Crystals that contain cobalt compared by volume per atom and transverse speed of sound

For 10 crystals that contain cobalt we have calculated the volume per atom and transverse speed of sound with PET-OMat-S, using UPET 0.3.1, and the results are collected in the following table.

| crystal | volume per atom (Å³) | transverse speed of sound (km/s) |
|---|---|---|
| CoCuAu2 (C2/m) | 15.0 | 1.5 |
| TiCo2Mo (Heusler) | 13.5 | 2.2 |
| HfCoNi (P-4m2) | 13.6 | 2.4 |
| Co2NiRuSi8 (Cm) | 13.6 | 2.8 |
| Co6NiIr (P-6m2) | 11.4 | 2.9 |
| V2CoNi2Si4 (P3m1) | 13.5 | 3.0 |
| CoNi2 (CdI2 type) | 10.8 | 3.3 |
| Nb2MnCo3 (P6_3/mmc) | 12.9 | 3.3 |
| Co3NiSi3Ge (R3) | 11.4 | 3.5 |
| FeCo3B2 (Fmm2) | 8.8 | 3.8 |

In the table, FeCo3B2 has the highest transverse speed of sound and CoCuAu2 the lowest, with values of 3.8 km/s and 1.5 km/s respectively. The table suggests that the transverse speed of sound generally runs against the volume per atom: crystals whose volume per atom is larger mostly have a transverse speed of sound that is lower. Looking closely, Co2NiRuSi8 and TiCo2Mo do not fit the pattern. The volume per atom is 13.6 Å³ for Co2NiRuSi8 and 13.5 Å³ for TiCo2Mo, while the transverse speed of sound is 2.8 km/s for Co2NiRuSi8 and 2.2 km/s for TiCo2Mo, so the transverse speed of sound of Co2NiRuSi8 is higher.